**Density and mean nearest-neighbour distance for a set of crystals of three elements**

The entries in the table are the density and mean nearest-neighbour distance of 9 crystals of three elements, computed with PBEsol+D3(BJ) in GPAW. The column with the mean atomic mass is taken from the formula of each crystal rather than computed.

| crystal | structure | density (g/cm³) | mean nearest-neighbour distance (Å) | mean atomic mass (u) |
|---|---|---|---|---|
| NaAlSi | P4/nmm | 2.207 | 2.6990 | 26 |
| AlHO2 | Pmmn | 3.204 | 1.4322 | 15 |
| Al2InP3 | P3m1 | 3.372 | 2.3720 | 44 |
| AgHF2 | R-3m | 4.488 | 1.4639 | 37 |
| Sr4Te3S | Pm-3m | 4.886 | 3.1916 | 96 |
| B2AsN | P-4m2 | 4.952 | 1.7599 | 28 |
| Ga4BiP3 | P-43m | 5.393 | 2.4185 | 73 |
| Pb2SbI | P3m1 | 7.297 | 3.0978 | 166 |
| LaLuO3 | cubic perovskite | 8.271 | 2.2592 | 72 |

On the whole, the density is higher where the mean atomic mass is higher. The trend does not hold for Al2InP3 and B2AsN. With 44 u, Al2InP3 has the higher mean atomic mass (against 28 u for B2AsN), but its density is lower: 3.372 g/cm³ against 4.952 g/cm³.

The lower density of Al2InP3 compared with B2AsN may seem surprising, given that its atoms are heavier on average. The explanation lies entirely in the volume per atom, which is 21.483 Å³ for Al2InP3 and only 9.268 Å³ for B2AsN. Density is mean atomic mass over this volume, and here the difference in volume wins. A further exception is found for Sr4Te3S and LaLuO3. The mean atomic mass of Sr4Te3S is higher (96 u against 72 u), yet its density is lower (4.886 g/cm³ against 8.271 g/cm³). The volume per atom of Sr4Te3S is 32.511 Å³, while that of LaLuO3 is 14.530 Å³. This difference is why Sr4Te3S ends up less dense than LaLuO3, despite its heavier atoms, since density is the mean atomic mass divided by the volume per atom. Taking the 3 crystals that contain aluminium as one group and the rest as another, the mean density comes to 2.928 g/cm³ and 5.881 g/cm³.